## Values of defect formation energy and outward shift of the neighbours across nickel vacancies

We report the calculated defect formation energy and outward shift of the neighbours of 19 nickel vacancies. All values come from PET-OMat-S runs in UPET 0.3.1.

\begin{tabular}{lrrrr}
\hline
crystal & crystal structure & defect & defect formation energy (eV) & mean outward shift of neighbours (Å) \\
\hline
NiTe & NiAs type & Ni vacancy, cell of 31 atoms & 0.0 & -0.01 \\
Ni23B6 & Fm-3m & Ni vacancy (next to 4 Ni), cell of 28 atoms & 0.7 & -0.10 \\
Al3CoNi2 & Cmmm & Ni vacancy, cell of 23 atoms & 1.0 & -0.07 \\
Ni4SiGe & Pmn2\_1 & Ni vacancy (site 2 of 4), cell of 23 atoms & 1.0 & -0.02 \\
Ni3Pd2 & I4/mmm & Ni vacancy (next to 4 Ni and 8 Pd), cell of 24 atoms & 1.1 & -0.01 \\
NiSi & P2\_13 & Ni vacancy, cell of 31 atoms & 1.1 & -0.08 \\
MnNiSb & half-Heusler & Ni vacancy, cell of 23 atoms & 1.2 & -0.07 \\
Th2Ni17 & P6\_3/mmc & Ni vacancy (10-fold site), cell of 37 atoms & 1.3 & -0.05 \\
Al4Ni2AgRu & R-3m & Ni vacancy, cell of 31 atoms & 1.3 & 0.00 \\
Al3FeCo2Ni2 & I4mm & Ni vacancy, cell of 31 atoms & 1.3 & -0.03 \\
ScNi2Si2 & I4/mmm & Ni vacancy, cell of 24 atoms & 1.4 & -0.23 \\
Ni6SiGe & P4/mmm & Ni vacancy (next to 8 Ni and 4 Si), cell of 31 atoms & 1.5 & -0.04 \\
MnFeNiPt & P4mm & Ni vacancy, cell of 31 atoms & 1.6 & -0.02 \\
HfNi5 & F-43m & Ni vacancy (16-fold site), cell of 23 atoms & 1.7 & 0.01 \\
Fe2CoNi4Pd & Pmmm & Ni vacancy (site 1 of 3), cell of 31 atoms & 1.8 & -0.02 \\
KNiPS4 & P4\_2/mnm & Ni vacancy (site 2 of 2), cell of 27 atoms & 2.0 & 0.23 \\
Ti4Ni3PtSi4 & Pm & Ni vacancy (site 1 of 3), cell of 23 atoms & 2.1 & -0.18 \\
Ti2CoNi3Si6 & Amm2 & Ni vacancy (site 1 of 2), cell of 23 atoms & 2.1 & -0.08 \\
CoNiSi4 & P4/mmm & Ni vacancy, cell of 23 atoms & 2.7 & -0.05 \\
\hline
\end{tabular}

With 2.7 eV, the Ni vacancy in CoNiSi4 shows the highest defect formation energy. The Ni vacancy in NiTe shows the lowest, with 0.0 eV. No consistent trend connects the defect formation energy with the outward shift of the neighbours here. Only neutral defects are treated, with energies computed for exchange of atoms with the pure elements.